The table below lists the surface energy, work function, density of states near the Fermi level and mean nearest-neighbour distance of 14 films that contain yttrium, calculated with PBE in Quantum ESPRESSO 7.5.

| crystal | crystal structure | film | surface energy (J/m²) | work function (eV) | DOS within 0.2 eV of the Fermi level (states/eV per atom) | mean nearest-neighbour distance (Å) |
|---|---|---|---|---|---|---|
| YVSi2(010) | Pmc2_1 | 5.4 Å | 1.380 | 3.34 | 1.330 | 2.55 |
| YCd2(11-20) | P6/mmm | 7.4 Å | 0.998 | 3.90 | 1.238 | 3.04 |
| NaYBi(100) | I4/mmm | 9.0 Å | 0.724 | 3.12 | 0.846 | 3.17 |
| YCu(110) | CsCl type | 14.7 Å | 1.056 | 3.25 | 0.765 | 2.89 |
| YNi2Ge2(100) | I4/mmm | 8.1 Å | 1.461 | 4.22 | 0.712 | 2.46 |
| YNi(001) | Pnma | 11.0 Å | 1.275 | 3.13 | 0.665 | 2.63 |
| YNi2B2C(100) | I4/mmm | 3.5 Å | 2.066 | 4.30 | 0.547 | 1.81 |
| YCo2B2(101) | I4/mmm | 6.6 Å | 2.444 | 4.82 | 0.485 | 2.11 |
| YCoC2(010) | Amm2 | 11.3 Å | 2.303 | 4.15 | 0.393 | 1.81 |
| Y2AlGe2Sn(100) | C2/m | 5.2 Å | 1.016 | 3.13 | 0.390 | 2.95 |
| YB12(001) | Fm-3m | 3.7 Å | 3.528 | 5.83 | 0.367 | 1.74 |
| YS(001) | rock salt | 8.3 Å | 0.524 | 2.40 | 0.343 | 2.68 |
| YBi(001) | rock salt | 12.7 Å | 0.469 | 3.99 | 0.144 | 3.12 |
| YAs(001) | rock salt | 14.6 Å | 0.651 | 4.02 | 0.097 | 2.88 |

A larger mean nearest-neighbour distance mostly goes together with a smaller work function in this table. A counterexample is given by YBi(001) and YS(001). Although YBi(001) has the larger mean nearest-neighbour distance (3.12 Å against 2.68 Å), a larger work function is obtained for it (3.99 eV against 2.40 eV).

In terms of work function, YB12(001) comes out on top with 5.83 eV, and YS(001) at the bottom with 2.40 eV. When only the 3 crystals that contain boron are considered, the mean work function is 4.98 eV. The rest average 3.51 eV.